### Calculated minimum direct gap, electron affinity and ionisation energy for a set of films with (001) faces

Tabulated are calculated minimum direct gap, electron affinity and ionisation energy (LDA, SIESTA) for 11 films with (001) faces. Geometries come from an earlier relaxation with r2SCAN.

```
crystal       crystal structure             film  minimum direct gap (eV)  electron affinity (eV)  ionisation energy (eV)
KTcO4(001)               I4_1/a           12.6 Å                     3.35                    4.34                     7.7
Ge2SnO6(001)               C2/c            7.9 Å                     0.99                    6.39                     7.3
YNbO4(001)                 P2/c           10.5 Å                     3.47                    3.83                     7.3
Al4GeO8(001)               C2/m           15.1 Å                     2.00                    4.92                     6.9
In2O3(001)                 C2/m           13.2 Å                     0.69                    6.14                     6.7
LiNbO3(001)                C2/c           19.6 Å                     2.63                    3.58                     6.2
Na3SbS4(001)              I-43m           14.2 Å                     1.96                    4.12                     6.1
TiO2(001)                rutile            7.4 Å                     1.53                    4.25                     5.7
MgHf2O5(001)               Cmcm           15.5 Å                     4.08                    1.77                     5.6
MgTe(001)             rock salt           11.9 Å                     0.96                    4.55                     5.2
Si3Sn(001)                 Cmcm  4.0 Å, H-capped                     2.01                    3.13                     5.1
```

Extremes of electron affinity: Ge2SnO6(001) at 6.39 eV and MgHf2O5(001) at 1.77 eV. Minimum direct gap and electron affinity tend to move in opposite directions across the table. The trend does not hold for KTcO4(001) and Na3SbS4(001): with a larger minimum direct gap (3.35 eV against 1.96 eV), KTcO4(001) has a larger electron affinity (4.34 eV against 4.12 eV).